Using CP2K 2026.2 and PBE+D3(BJ), we obtained the effective electron mass, band gap, mean nearest-neighbour distance and density of 21 crystals that contain oxygen, listed in the table that follows.

| crystal | structure | electron mass (mₑ) | band gap (eV) | mean nearest-neighbour distance (Å) | density (g/cm³) |
|---|---|---|---|---|---|
| ZnPbO2 | P4/nmm | 0.22 | 0.4 | 2.1917 | 6.98 |
| LuBO3 | R-3c | 0.47 | 5.2 | 1.5595 | 6.81 |
| In2O3 | Ia-3 | 0.16 | 0.9 | 2.1662 | 6.78 |
| LaAlO3 | cubic perovskite | 0.44 | 3.3 | 2.0525 | 6.52 |
| GaInCdO4 | R3m | 0.14 | 0.6 | 2.0607 | 6.48 |
| Zn2Sn3O8 | C2/m | 0.20 | 1.2 | 2.0541 | 6.11 |
| AlGaIn2O6 | Cm | 0.22 | 1.6 | 1.9429 | 6.05 |
| Ga2O3 | Ia-3 | 0.22 | 2.2 | 1.9642 | 6.03 |
| BaO | P4/nmm | 0.38 | 3.0 | 2.6139 | 5.93 |
| LiSbO2 | R-3m | 0.36 | 0.6 | 2.3187 | 5.25 |
| CdH2O2 | P-3m1 | 0.31 | 1.6 | 1.2497 | 4.82 |
| CsO | Immm | 0.49 | 1.7 | 2.2401 | 4.65 |
| Cs2ZnSeSO6 | R-3m | 0.54 | 3.3 | 1.9714 | 4.59 |
| K4ZnCd3O6 | P1 | 0.21 | 0.8 | 2.2523 | 4.39 |
| LiIO4 | I4_1/a | 0.50 | 1.1 | 1.9145 | 4.36 |
| Sr2SO | R-3m | 0.44 | 2.4 | 2.7349 | 4.27 |
| Ca4Sb2O | I4/mmm | 0.19 | 0.8 | 2.6614 | 3.98 |
| Al2O3 | Ia-3 | 0.38 | 5.5 | 1.8643 | 3.82 |
| SnSiO4 | I-4 | 0.61 | 3.3 | 1.6945 | 3.38 |
| HgSO4 | F-43m | 0.41 | 1.3 | 1.6118 | 3.17 |
| ZnSO4 | F-43m | 0.48 | 4.0 | 1.5601 | 2.19 |

The effective electron mass ranges from 0.14 mₑ for GaInCdO4 to 0.61 mₑ for SnSiO4. On the whole, the band gap rises with the effective electron mass. One departure concerns LiIO4 and BaO. With 0.50 mₑ, LiIO4 has a larger effective electron mass than BaO with 0.38 mₑ, but its band gap is smaller: 1.1 eV compared with 3.0 eV. Another case runs against the tendency as well. Although the effective electron mass of CsO (0.49 mₑ) is larger than that of Al2O3 (0.38 mₑ), the band gap of CsO is smaller than that of Al2O3, with 1.7 eV against 5.5 eV. Of the crystals listed, 3 contain indium. Their effective electron mass averages 0.17 mₑ, against 0.38 mₑ for the remaining ones. Calculations with PBE+D3(BJ) usually give band gaps below the measured values.